For 14 crystals that contain oxygen, the band gaps come from calculations with PW91 in Quantum ESPRESSO 7.5. The table collects them. Relaxation of the structures was done earlier, with PBEsol. The calculations do not give the mean atomic mass. It is derived from the formula of each crystal.

```
crystal	structure	band gap (eV)	mean atomic mass (u)
KLaHfTiO6	F-43m	2.48	50
TiSi2O6	C222	4.25	22
AlBiO3	R3c	2.90	57
La2SO2	P-3m1	3.09	68
PbZrO3	P4mm	2.24	69
Sr2TaBiO6	Pmm2	1.83	66
ZrHfO4	Pban	4.28	56
CoPtO2	R-3m	0.00	72
HfAl2PbO6	P4/mmm	2.35	54
PbZrO3	Pnma	2.73	69
TaVO5	I4mm	0.20	45
Ba2TiSnO6	P4/mmm	2.50	54
TiO2	P4_2/nmc	2.48	27
BiPO4	Cmcm	3.87	51
```

The band gap is largest for ZrHfO4 (4.28 eV) and smallest for CoPtO2 (0.00 eV). No clear link between the mean atomic mass and the band gap appears in these results.